The table below lists the maximum atomic spin moment and gap between filled and empty levels of 9 point defects in crystals that contain oxygen, all calculated with vdW-DF2 in SIESTA. These values rest on structures that had already been relaxed with a different method, PBE.

```
crystal   crystal structure                                      defect  max. spin moment of an atom (μB)  gap between filled and empty levels (eV)
NaMnO2                 P2/c                Mn vacancy, cell of 31 atoms                              3.43                                       0.0
MgNiO2                 C2/m  Ni vacancy (site 2 of 2), cell of 23 atoms                              1.54                                       0.0
V2ZnO6                   C2   O vacancy (site 2 of 3), cell of 35 atoms                              0.93                                       0.0
BaZrO3     cubic perovskite                  Fe-doped, cell of 40 atoms                              3.34                                       0.0
ZnCdO2                 P3m1                Cd vacancy, cell of 35 atoms                              0.36                                       0.0
Y2SiGeO7                 Cm                  Cl-doped, cell of 33 atoms                              0.38                                       0.5
HfTiO4                   Cm                                     6.25% N                              0.72                                       0.7
Si3GeO8                Cmmm                                     12.5% N                              0.81                                       0.9
BiFeO3                  R3c                  La-doped, cell of 30 atoms                              3.89                                       1.1
```

La-doped BiFeO3 tops the list for maximum atomic spin moment with 3.89 μB, while the Cd vacancy in ZnCdO2 comes last with 0.36 μB. As for maximum atomic spin moment and gap between filled and empty levels, the table gives no sign that one tracks the other.